The table below covers 13 crystals of three elements. The band gap and effective hole mass in it were calculated with PBEsol, using Quantum ESPRESSO.

```
crystal           structure  band gap (eV)  hole mass (mₑ)
Cs2SeCl6              Fm-3m          2.595             2.3
ZrSiO4               I4_1/a          4.258             1.5
BaZrO3     cubic perovskite          3.163             1.2
SrCa3O4                C2/m          3.426             0.8
LaScO3                 R-3c          4.053             0.8
Be8S7O                 Imm2          2.591             0.7
Mg6Te5Se                 Cm          2.178             0.4
Be4CdSe5              I-4m2          2.223             0.4
GaC2N                P222_1          0.627             0.4
Al8AsP7                  R3          0.879             0.3
MgCd7Se8               P3m1          0.640             0.2
ZnCdSe2              P6_3mc          0.604             0.2
Al3Ga4As7                P1          0.973             0.1
```

Now compare band gap with effective hole mass: crystals with a larger band gap mostly have a larger effective hole mass too. Against the trend, LaScO3 has a larger band gap than Cs2SeCl6, 4.053 eV against 2.595 eV, and an effective hole mass that is smaller, 0.8 mₑ against 2.3 mₑ. For effective hole mass, the two ends are Cs2SeCl6 at 2.3 mₑ and Al3Ga4As7 at 0.1 mₑ.

One thing to keep in mind: PBEsol band gaps usually fall short of measured values.